Calculations with PBE in GPAW 26.7.0 were made for 8 crystals that contain antimony, and the volume per atom and density obtained from them are listed below. No calculation was needed for the mean atomic mass, which was obtained from the formula of each crystal.

| crystal | structure | mean atomic mass (u) | volume per atom (Å³) | density (g/cm³) |
|---|---|---|---|---|
| Al3Ga2SbAs4 | R3m | 64 | 24.99 | 4.3 |
| Al2Ga2Sb3As | Fmm2 | 79 | 28.33 | 4.6 |
| Ca2CuSbO4 | P4/mmm | 41 | 13.97 | 4.9 |
| Ga2In4Sb3As3 | P-4m2 | 99 | 30.71 | 5.4 |
| AlFeSbN | P3m1 | 55 | 16.07 | 5.6 |
| Ge2BiSb3Te8 | Cm | 124 | 30.99 | 6.7 |
| Cu2Sb | P4/nmm | 83 | 16.69 | 8.3 |
| MnCo2Sb | Heusler | 74 | 13.61 | 9.0 |

The volume per atom ranged from 13.61 Å³ for MnCo2Sb to 30.99 Å³ for Ge2BiSb3Te8. The volume per atom and the mean atomic mass went largely together: a larger volume per atom usually came with a higher mean atomic mass. An exception was found in AlFeSbN and MnCo2Sb. Although the volume per atom was larger for AlFeSbN (16.07 Å³) than for MnCo2Sb (13.61 Å³), the mean atomic mass of AlFeSbN was lower: 55 u against 74 u. Splitting the table into the 3 crystals that contain gallium and the rest gave mean values of the volume per atom of 28.01 Å³ and 18.27 Å³, respectively.